Below are 6 sheets that contain niobium. For each, density of states near the Fermi level and work function were calculated with PBE+D3(BJ), using GPAW 26.7.0.

```
crystal          form  DOS within 0.2 eV of the Fermi level (states/eV per atom)  work function (eV)
NbS2         5 layers                                                      0.859                6.11
NbO2         2 layers                                                      0.742                7.07
NbWS4        4 layers                                                      0.475                5.97
NbMo2S6      2 layers                                                      0.435                6.05
NbW3S8   single layer                                                      0.315                5.75
Nb2SnS6  single layer                                                      0.238                5.52
```

Where the density of states near the Fermi level is higher, the work function is mostly larger too. NbS2 and NbO2 break the trend. The density of states near the Fermi level is higher for NbS2 (0.859 states/eV per atom) than for NbO2 (0.742 states/eV per atom). The work function is smaller for NbS2 (6.11 eV) than for NbO2 (7.07 eV). NbO2 has the largest work function in the table, 7.07 eV. The smallest work function belongs to Nb2SnS6, with 5.52 eV.